Using PBE+D3(BJ) as implemented in GPAW 26.7.0, we computed the mean nearest-neighbour distance, density and formation energy of 10 crystals of three elements. The table below summarizes these values. Unlike the other columns, the mean atomic mass comes from the formula rather than from the calculations.

```
crystal   structure  mean nearest-neighbour distance (Å)  density (g/cm³)  formation energy (eV/atom)  mean atomic mass (u)
ZrTiTe4       P-3m1                                 2.82            6.783                     -0.7921                 108.2
GaInTe2       P-3m1                                 2.69            5.641                     -0.2758                 109.9
In4Se3S3       P2/m                                 2.62            5.502                     -0.5683                  79.2
CdPbS2        P-6m2                                 2.59            5.126                     -0.3795                  95.9
NbMoSe4      P2_1/m                                 2.56            6.784                     -0.6879                  84.1
NbWSe4        P-6m2                                 2.56            8.027                     -0.6993                  98.8
Mo2TeSe3       P3m1                                 2.56            7.449                     -0.5668                  92.7
GaAuS2          R3m                                 2.35            6.185                     -0.3070                  82.7
TaSbC2          R3m                                 2.09            7.520                      0.6107                  81.7
ZnCdO2         Cmmm                                 2.03            5.894                     -1.1758                  52.4
```

In general, the mean atomic mass is higher where the mean nearest-neighbour distance is larger, although the trend is not strict. An exception is In4Se3S3: its mean nearest-neighbour distance is larger than that of NbMoSe4 (2.62 Å against 2.56 Å), yet its mean atomic mass is lower (79.2 u against 84.1 u). The mean nearest-neighbour distance ranges from 2.03 Å for ZnCdO2 up to 2.82 Å for ZrTiTe4.